**Results for boron-doped crystals: substitution energy, change in volume per atom and distance to the site's neighbours**

Listed below are 7 boron-doped crystals together with their substitution energy, change in volume per atom and distance to the site's neighbours, as calculated with PET-OMat-S using UPET 0.3.1.

| crystal | crystal structure | defect | substitution energy (eV) | change in volume (%) | mean distance to neighbours (Å) |
|---|---|---|---|---|---|
| Si3SnC4 | P-43m | B-doped, cell of 32 atoms | 1.24 | 1.3 | 2.02 |
| Hf2TiC3 | P-3m1 | B-doped, cell of 24 atoms | 1.16 | 0.9 | 2.31 |
| Ge3C | P3m1 | B-doped, cell of 36 atoms | −1.66 | −0.2 | 2.15 |
| Si2SnN4 | P2_1/m | B-doped, cell of 28 atoms | 2.77 | −2.3 | 1.64 |
| Si3N4 | P31c | B-doped, cell of 28 atoms | 2.06 | −2.7 | 1.61 |
| GaAl3N4 | P3m1 | B-doped, cell of 32 atoms | 0.23 | −3.7 | 1.68 |
| Si3GeO8 | P-4 | B-doped, cell of 24 atoms | 3.97 | −5.9 | 1.47 |

The distance to the site's neighbours and the change in volume per atom tend to rise together: where the distance to the site's neighbours is larger, the change in volume per atom is mostly larger too. One counterexample is B-doped Hf2TiC3, whose distance to the site's neighbours of 2.31 Å is larger than that of B-doped Si3SnC4 (2.02 Å). Its change in volume per atom of 0.9 % is nevertheless smaller than the 1.3 % found for B-doped Si3SnC4.

A mean distance to the site's neighbours of 2.16 Å is found for the 3 crystals that contain carbon, compared with 1.60 Å for the rest. The largest distance to the site's neighbours in the table belongs to B-doped Hf2TiC3 (2.31 Å), the smallest to B-doped Si3GeO8 (1.47 Å). Each defect is neutral. Its energy is taken for atoms exchanged with the pure elements.